Point defects in crystals that contain arsenic, defect formation energy, maximum shift of a host atom and outward shift of the neighbours

The table holds 9 point defects in crystals that contain arsenic with their defect formation energy, maximum shift of a host atom and outward shift of the neighbours, all calculated with PBE using the unnamed code.

\begin{tabular}{lrrrrr}
\hline
crystal & crystal structure & defect & defect formation energy (eV) & max. shift of a host atom (Å) & mean outward shift of neighbours (Å) \\
\hline
In4SbAs2P & Amm2 & Sb-on-In antisite (next to 2 As and 2 Sb), cell of 32 atoms & 1.352 & 0.10 & 0.07 \\
Pd3Pb2As & R-3m & As vacancy, cell of 23 atoms & 1.679 & 0.15 & 0.04 \\
Ga3InSb2As2 & P3m1 & Sb-on-As antisite (next to 3 Ga and 1 In), +1.6\% biaxial strain in the (0001) plane, cell of 32 atoms & 0.120 & 0.17 & 0.12 \\
Al3In3Sb2AsP3 & Pmm2 & In-on-Al antisite (next to 3 P and 1 Sb), cell of 48 atoms & 0.471 & 0.17 & 0.15 \\
Al2In2AsP3 & Amm2 & Al vacancy (next to 2 As and 2 P), cell of 31 atoms & 4.181 & 0.25 & -0.17 \\
Al3As2P & Imm2 & P vacancy, cell of 29 atoms & 4.269 & 0.28 & -0.20 \\
Ga3InSb3As & Amm2 & Ga vacancy (next to 2 As and 2 Sb), cell of 31 atoms & 1.895 & 0.29 & -0.15 \\
In5As4N & R3m & As vacancy (site 3 of 4), cell of 29 atoms & 1.866 & 0.42 & -0.20 \\
Sn6As3I2Cl & C2/m & I vacancy, cell of 35 atoms & 1.657 & 0.42 & -0.15 \\
\hline
\end{tabular}

The defect formation energy and the outward shift of the neighbours tend to move in opposite directions in this table, although a few rows break the pattern. The Al vacancy in Al2In2AsP3 and the As vacancy in In5As4N do not fit the trend: defect formation energy 4.181 eV against 1.866 eV, yet outward shift of the neighbours −0.17 Å against −0.20 Å, so the outward shift of the neighbours of the Al vacancy in Al2In2AsP3 is larger. Mean outward shift of the neighbours: 0.05 Å over the 4 crystals that contain antimony, −0.14 Å over all others. For the As vacancy in Pd3Pb2As and the I vacancy in Sn6As3I2Cl the defect formation energy is almost the same (1.679 eV, 1.657 eV). The outward shift of the neighbours is not: 0.04 Å for the As vacancy in Pd3Pb2As, −0.15 Å for the I vacancy in Sn6As3I2Cl.